The table below lists the surface energy and mean nearest-neighbour distance of 11 films with (110) faces that contain aluminium, all calculated with MACE-MPA-0 in MACE.

```
crystal           crystal structure    film  surface energy (J/m²)  mean nearest-neighbour distance (Å)
ScAlAg2(110)                Heusler   6.9 Å                  1.111                               2.8296
Al5NiPt2Ru2(110)               P4mm   8.7 Å                  1.552                               2.5337
ScVAl2(110)                    Pmmm   4.6 Å                  1.174                               2.5835
Al2CoRh(110)                 P4/mmm   4.2 Å                  2.009                               2.4789
AlRh(110)                 CsCl type  10.6 Å                  1.855                               2.5585
Al2Cu(110)             antifluorite   6.1 Å                  1.128                               2.4817
TiAl(110)                      Pmmm   4.7 Å                  1.256                               2.7377
NbAl3Pt2(110)                Pmc2_1   7.4 Å                  1.513                               2.5118
InAlN2(110)                  P4/mmm   6.6 Å                  0.491                               2.1062
Al2CuRu(110)                 P4/mmm   4.3 Å                  1.656                               2.5675
Al3Rh(110)                   P4/mmm   4.0 Å                  1.288                               2.5777
```

At one end of the range of surface energies stands Al2CoRh(110), with 2.009 J/m². At the other end is InAlN2(110), with 0.491 J/m². The surface energy does not follow the mean nearest-neighbour distance in any obvious way here. A near match in mean nearest-neighbour distance between ScVAl2(110) and AlRh(110) (2.5835 Å against 2.5585 Å) does not carry over to the surface energy, which is 1.174 J/m² for ScVAl2(110) and 1.855 J/m² for AlRh(110). The 3 crystals that contain rhodium have a mean surface energy of 1.717 J/m², while the others average 1.235 J/m².